## Worked example: the substitution energy and density of states near the Fermi level of point defects in crystals that contain niobium

Here we look at 11 point defects in crystals that contain niobium. Their substitution energy and density of states near the Fermi level, as listed below, are results of calculations with r2SCAN, performed in VASP.

```
crystal	crystal structure	defect	substitution energy (eV)	DOS within 0.4 eV of the Fermi level (states/eV per atom)
TiNbCo6	P4/mmm	Ta-doped, cell of 32 atoms	-0.239	1.02
TiNbAl5Cu	P4/mmm	Hf-doped, cell of 32 atoms	0.245	0.64
Ti2NbN3	I4/mmm	Bi-doped, cell of 30 atoms	7.551	0.43
Nb3Au2	I4/mmm	Ag-doped, cell of 25 atoms	0.694	0.62
Nb3Pt	Pm-3n	Hf-doped, cell of 32 atoms	-0.448	1.01
Nb3Bi	Pm-3n	Cd-doped, cell of 32 atoms	1.127	0.88
Ta5NbN3	Cm	O-doped, cell of 27 atoms	-0.355	0.38
Nb2PC	P6_3/mmc	Ta-doped, cell of 32 atoms	0.120	0.33
Nb4O5	P4_2/nmc	F-doped, cell of 36 atoms	-0.152	0.25
Ti7Nb3Si6	P-62m	Zr-doped, cell of 32 atoms	-0.236	0.72
TiNb2Mo3	P4/mmm	Ta-doped, cell of 24 atoms	-0.093	1.03
```

Among these crystals, the substitution energy is highest for Bi-doped Ti2NbN3 and lowest for Hf-doped Nb3Pt, with values of 7.551 eV and -0.448 eV respectively. We find no clear connection between substitution energy and density of states near the Fermi level among these crystals. All defects in this section are neutral. Their energies are given for atoms exchanged with the pure elements.